Crystals that contain selenium: calculated volume per atom and density

I calculated the volume per atom and density of 16 crystals that contain selenium with PBE, using VASP, and collect the results in the table below. The mean atomic mass follows from the formula and does not depend on the calculations.

<table>
<tr><th>crystal</th><th>volume per atom (Å³)</th><th>density (g/cm³)</th><th>mean atomic mass (u)</th></tr>
<tr><td>MnBi4Se7 (C2/m)</td><td>27.61</td><td>7.2</td><td>120.3</td></tr>
<tr><td>Cd4Se (P-62m)</td><td>35.97</td><td>4.9</td><td>105.7</td></tr>
<tr><td>GaBiSe3 (I4/mcm)</td><td>24.77</td><td>6.9</td><td>103.1</td></tr>
<tr><td>ZrHfSe3 (P3m1)</td><td>24.48</td><td>6.9</td><td>101.3</td></tr>
<tr><td>InSe (C2)</td><td>27.11</td><td>5.9</td><td>96.9</td></tr>
<tr><td>Sn4SeS3 (P4/mmm)</td><td>25.74</td><td>5.2</td><td>81.2</td></tr>
<tr><td>AsSe4 (Im-3m)</td><td>24.63</td><td>5.3</td><td>78.2</td></tr>
<tr><td>As2Se (P6/mmm)</td><td>20.64</td><td>6.1</td><td>76.3</td></tr>
<tr><td>MgCdSe (Cmmm)</td><td>29.33</td><td>4.1</td><td>71.9</td></tr>
<tr><td>InBSe2 (P4/mmm)</td><td>20.50</td><td>5.7</td><td>70.9</td></tr>
<tr><td>SiSe4 (I-43m)</td><td>25.21</td><td>4.5</td><td>68.8</td></tr>
<tr><td>Sc5SbSe2 (Cmcm)</td><td>20.64</td><td>5.1</td><td>63.1</td></tr>
<tr><td>ZnBe2Se3 (P-4m2)</td><td>22.88</td><td>3.9</td><td>53.4</td></tr>
<tr><td>Ca2Se (I-4m2)</td><td>39.84</td><td>2.2</td><td>53.0</td></tr>
<tr><td>Ca3Se (Cu3Au type)</td><td>32.15</td><td>2.6</td><td>49.8</td></tr>
<tr><td>Si2Se (P4_2/mmc)</td><td>32.76</td><td>2.3</td><td>45.0</td></tr>
</table>

I observe a general tendency for the density to be higher in crystals whose mean atomic mass is higher, with some exceptions. The trend breaks down for Cd4Se relative to As2Se. Its mean atomic mass is higher, at 105.7 u against 76.3 u, but its density is lower, at 4.9 g/cm³ against 6.1 g/cm³. That Cd4Se is less dense than As2Se even though its atoms are heavier is explained by the space they occupy, 35.97 Å³ per atom compared with 20.64 Å³ for As2Se. The comparison of MgCdSe with Sc5SbSe2 runs against the tendency too: the mean atomic mass is higher for MgCdSe (71.9 u) than for Sc5SbSe2 (63.1 u), but the density of MgCdSe (4.1 g/cm³) is lower than the 5.1 g/cm³ I calculate for Sc5SbSe2. Although its atoms are heavier, MgCdSe is the less dense of the two. The reason is that they take up more room, with a volume per atom of 29.33 Å³ against 20.64 Å³ for Sc5SbSe2.